Below we give the density of states near the Fermi level, basal-plane product of resistivity and mean free path and c-axis Drude plasma energy for 11 crystals that contain palladium, as calculated with PBEsol in the unnamed code. We obtain the mean atomic mass from the chemical formula, not from the calculations.

```
crystal,DOS within 0.2 eV of the Fermi level (states/eV per atom),basal-plane product of resistivity and mean free path (×10⁻¹⁶ Ω m²),c-axis Drude plasma energy (eV),mean atomic mass (u)
Li2PdH2 (I4/mmm),0.093,23.073,1.08,24
AlCuPd2 (P4/mmm),0.181,22.771,5.67,76
PdS (NiAs type),0.483,22.152,5.87,69
Hf2Al3Pd (R-3m),0.888,17.853,4.05,91
InAu2PdSb (P3m1),0.419,11.514,4.86,147
AgPdSnSb (P3m1),0.393,10.159,5.10,114
In2Au2Pd (P-3m1),0.368,9.759,7.60,146
GaAuPd2Sn (P3m1),0.396,9.531,4.34,120
TiPd2 (I4/mmm),0.691,8.890,3.23,87
Au5Pd (R32),0.315,8.614,7.05,182
Pd3Pt (I4/mmm),2.027,4.236,6.31,129
```

Li2PdH2 has the largest basal-plane product of resistivity and mean free path in the table (23.073 ×10⁻¹⁶ Ω m²), and Pd3Pt has the smallest basal-plane product of resistivity and mean free path (4.236 ×10⁻¹⁶ Ω m²). A larger basal-plane product of resistivity and mean free path mostly goes with a lower mean atomic mass in this set. The trend does not hold for InAu2PdSb and TiPd2. Although the basal-plane product of resistivity and mean free path of InAu2PdSb is larger (11.514 ×10⁻¹⁶ Ω m² against 8.890 ×10⁻¹⁶ Ω m²), its mean atomic mass is higher (147 u against 87 u).